**Crystals that contain chromium: density of states near the Fermi level and degree of spin polarisation near the Fermi level**

We worked through 15 crystals that contain chromium in Quantum ESPRESSO, computing the density of states near the Fermi level and degree of spin polarisation near the Fermi level of each with LDA, and the results went into the table below. All the crystal structures had been relaxed beforehand with PBEsol, and those were the structures the calculations used.

\begin{tabular}{lrrr}
\hline
crystal & structure & DOS within 0.2 eV of the Fermi level (states/eV per atom) & degree of spin polarisation (\%) \\
\hline
Ta2CrN3 & P-62m & 0.357 & 64.56 \\
NbCr2AlSe6 & R3 & 0.370 & 23.69 \\
TiCrO3 & R-3 & 0.373 & 19.53 \\
TaCr2AlSe6 & R3 & 0.374 & 7.56 \\
Hf2TiCrN4 & Pmm2 & 0.394 & 0.75 \\
NbCrN2 & P4/mmm & 0.459 & 0.51 \\
NbCr2N3 & Immm & 0.476 & 8.85 \\
Cs2CrS2 & Ibam & 0.556 & 99.83 \\
CrSb & NiAs type & 0.644 & 20.14 \\
CrAs & NiAs type & 0.731 & 18.11 \\
Cr4C3N & Pm-3m & 1.018 & 41.19 \\
CrAs & Pnma & 1.038 & 18.83 \\
CrGe & P2\_13 & 1.156 & 11.05 \\
CrFe3 & R-3m & 1.163 & 21.19 \\
MnCr2Ni2Pt3 & Cmmm & 1.562 & 31.53 \\
\hline
\end{tabular}

The densities of states near the Fermi level and degrees of spin polarisation near the Fermi level in the table did not line up in any clear way.